Here we give the mean nearest-neighbour distance, bulk modulus, transverse speed of sound and maximum zone-centre phonon frequency without LO shift of 16 crystals that contain yttrium. The values come from PET-OMAD-S calculations in UPET 0.3.1.

```
crystal        structure  mean nearest-neighbour distance (Å)  bulk modulus (GPa)  transverse speed of sound (km/s)  max. phonon at Γ, no LO shift (cm⁻¹)
YHg            CsCl type                                3.173                  67                               1.7                                 100.1
YCd            CsCl type                                3.195                  58                               1.9                                 127.2
YPdBi       half-Heusler                                2.870                  82                               2.1                                 162.4
YInAg2           Heusler                                2.978                  82                               1.7                                 163.2
Y2GaSn2Sb           Amm2                                2.989                  64                               1.9                                 185.7
YInCu2           Heusler                                2.831                  90                               2.2                                 190.7
CsYSe2              R-3m                                3.032                  37                               2.2                                 207.1
YN             rock salt                                2.427                 157                               4.5                                 235.4
YMg2AsC             P4mm                                2.364                  75                               3.6                                 624.0
YSc2AlN4              Cm                                2.147                 177                               5.1                                 652.4
Y2Sc2AlN5           C2/m                                2.182                 176                               4.9                                 666.5
YMg2PC              P4mm                                2.301                  79                               3.9                                 666.6
YScAl2N4            P2/m                                2.140                 197                               4.9                                 678.0
YAlIn2N4              Pm                                2.040                 137                               2.9                                 678.9
YAlInN3             C2/m                                2.145                 171                               4.0                                 709.7
Y2Al3Ga3N8            Pm                                1.931                 158                               4.5                                 845.5
```

- The bulk modulus and the transverse speed of sound tend to rise together. A higher bulk modulus usually comes with a higher transverse speed of sound.
- Among the departures from this tendency is YInAg2. Its bulk modulus of 82 GPa exceeds the 37 GPa of CsYSe2, whereas its transverse speed of sound (1.7 km/s) is lower than the 2.2 km/s found for CsYSe2.
- Of the crystals here, 3 contain scandium. For them the mean transverse speed of sound is 5.0 km/s, against 2.9 km/s for the others.